Calculated density of states near the Fermi level and maximum atomic spin moment for point defects in crystals that contain nickel

The table lists the density of states near the Fermi level and maximum atomic spin moment of 10 point defects in crystals that contain nickel. All values were calculated with PBE in Quantum ESPRESSO.

| crystal | crystal structure | defect | DOS within 0.4 eV of the Fermi level (states/eV per atom) | max. spin moment of an atom (μB) |
|---|---|---|---|---|
| Ti4Al11Ni | P4mm | Ti vacancy (site 3 of 4), cell of 31 atoms | 0.49 | 0.003 |
| FeNiB2 | Amm2 | Al-doped, cell of 24 atoms | 0.48 | 1.170 |
| Ga2FeNi5N2 | I4/mmm | 20% In | 0.58 | 1.793 |
| Zn5Ni4Ag | P4/mmm | 25% Fe | 0.45 | 2.454 |
| CoNiCu | P3m1 | 25% Fe | 0.98 | 2.756 |
| Fe2NiPt | Cmmm | 25% Co | 0.82 | 2.799 |
| Fe3Co2Ni | P-3m1 | Li-doped, cell of 36 atoms | 0.92 | 2.805 |
| Mn2Co3Ni3 | P-4m2 | 16.7% Cu | 1.26 | 3.016 |
| Mn3Ni8Pt | P4/mmm | 12.5% Co | 1.07 | 3.323 |
| FeNiPt2 | P4/mmm | 12.5% Mn | 0.85 | 3.713 |

- The largest maximum atomic spin moment belongs to FeNiPt2 with 12.5% Mn (3.713 μB). The smallest maximum atomic spin moment belongs to the Ti vacancy in Ti4Al11Ni (0.003 μB).
- In most cases, the maximum atomic spin moment is larger where the density of states near the Fermi level is higher. This is a tendency, not a rule.
- Compare the Ti vacancy in Ti4Al11Ni and Zn5Ni4Ag with 25% Fe. The Ti vacancy in Ti4Al11Ni has the higher density of states near the Fermi level, 0.49 states/eV per atom against 0.45 states/eV per atom. But its maximum atomic spin moment is smaller, 0.003 μB against 2.454 μB.
- For the 3 crystals that contain platinum, the maximum atomic spin moment averages 3.278 μB. For the remaining crystals it averages 2.000 μB.